## Comparing defect formation energy and outward shift of the neighbours among point defects in crystals that contain barium

The table summarizes r2SCAN results from the unnamed code for the defect formation energy and outward shift of the neighbours of 11 point defects in crystals that contain barium.

```
crystal      crystal structure                                                defect  defect formation energy (eV)  mean outward shift of neighbours (Å)
Ba2TiSnO6                 Amm2   O vacancy (next to 1 Sn and 1 Ti), cell of 39 atoms                           4.7                                -0.058
Ba2TiPbO6                 P4mm                          Ti vacancy, cell of 39 atoms                          16.1                                 0.127
BaPd2As2                I4/mmm                          Pd vacancy, cell of 24 atoms                           0.8                                 0.078
BaCuRuAs2                I-4m2                   Ru-on-Cu antisite, cell of 25 atoms                          -1.0                                -0.019
Ba2Sr7                   P-3m1  Sr vacancy (next to 3 Ba and 5 Sr), cell of 35 atoms                           0.9                                -0.174
Ba3SrMo4O16                 P1            O vacancy (site 2 of 16), cell of 23 atoms                           5.3                                 0.069
Ba2TaBiO6                  R-3                   Ta-on-Bi antisite, cell of 40 atoms                          -1.9                                -0.185
Ba2AlSbO6               P4/mmm            O vacancy (next to 2 Sb), cell of 29 atoms                           4.0                                -0.068
Ba2ZrTiO6                Fm-3m                          Ba vacancy, cell of 39 atoms                           9.7                                 0.070
Ba2LaTaO6                  R-3                           O vacancy, cell of 39 atoms                           6.8                                 0.031
Ba2SrTi3O9                  Pm             O vacancy (site 1 of 9), cell of 29 atoms                           5.9                                 0.115
```

There is a general trend for the outward shift of the neighbours to be larger where the defect formation energy is higher. Not every crystal follows this pattern. Compare the O vacancy in Ba2TiSnO6 and the Pd vacancy in BaPd2As2, whose defect formation energy values are 4.7 eV and 0.8 eV, respectively. Although the defect formation energy of the O vacancy in Ba2TiSnO6 is higher, its outward shift of the neighbours (-0.058 Å) is smaller than that of the Pd vacancy in BaPd2As2 (0.078 Å). Of all entries, the Ti vacancy in Ba2TiPbO6 shows the highest defect formation energy, 16.1 eV, and the Ta-on-Bi antisite in Ba2TaBiO6 the lowest, -1.9 eV. Taken as a group, the 4 crystals that contain titanium show a mean defect formation energy of 9.1 eV. For the remaining crystals the mean is 2.1 eV. The energies below are for neutral defects, where atoms are exchanged with the pure elements.